This table summarises the minimum direct gap, electron affinity and ionisation energy of 15 films with (11-20) faces. Each value comes from an r2SCAN calculation run in VASP 6.6.1. Structural relaxation was carried out separately, using PBE, before the properties were calculated.

| crystal | crystal structure | film | minimum direct gap (eV) | electron affinity (eV) | ionisation energy (eV) |
|---|---|---|---|---|---|
| AlBAs2(11-20) | R3m | 9.3 Å | 1.11 | 4.476 | 5.153 |
| Cd5Te4S(11-20) | R3m | 6.9 Å | 1.83 | 3.805 | 5.640 |
| La2SO2(11-20) | P-3m1 | 10.2 Å | 2.95 | 1.475 | 4.318 |
| NaLaSeO(11-20) | R3m | 10.0 Å | 2.25 | 2.111 | 4.357 |
| SnPbSe2(11-20) | R-3m | 8.7 Å | 1.19 | 3.621 | 4.730 |
| AlBN2(11-20) | P3m1 | 8.6 Å | 3.12 | 2.196 | 5.310 |
| Si5Ge(11-20) | P3m1 | 7.8 Å, H-capped | 1.47 | 3.410 | 4.877 |
| Cd2TeSe(11-20) | P3m1 | 9.1 Å | 1.84 | 4.025 | 5.868 |
| AlB2P3(11-20) | P3m1 | 3.4 Å | 1.81 | 4.068 | 5.858 |
| Sc3AlN4(11-20) | R-3m | 6.3 Å | 1.88 | 2.316 | 3.845 |
| AlGa2In2P5(11-20) | R3m | 6.0 Å | 0.98 | 4.764 | 5.641 |
| AlBSbAs(11-20) | R3m | 5.8 Å | 0.20 | 4.093 | 4.297 |
| Mg2AsI(11-20) | R3m | 11.2 Å | 1.70 | 3.485 | 5.138 |
| Y2Te2O(11-20) | P-6m2 | 6.0 Å | 1.02 | 3.442 | 4.460 |
| SnPb4Se5(11-20) | R-3m | 4.4 Å | 1.68 | 3.239 | 4.871 |

As a rule, though not in every case, the minimum direct gap is smaller where the electron affinity is larger. Cd2TeSe(11-20) and Si5Ge(11-20) go against this tendency. Cd2TeSe(11-20) has the larger electron affinity (4.025 eV against 3.410 eV), yet its minimum direct gap is larger (1.84 eV against 1.47 eV). The electron affinity ranges from 1.475 eV for La2SO2(11-20) to 4.764 eV for AlGa2In2P5(11-20). The 3 crystals that contain oxygen have a mean electron affinity of 2.343 eV, compared with 3.625 eV for the rest.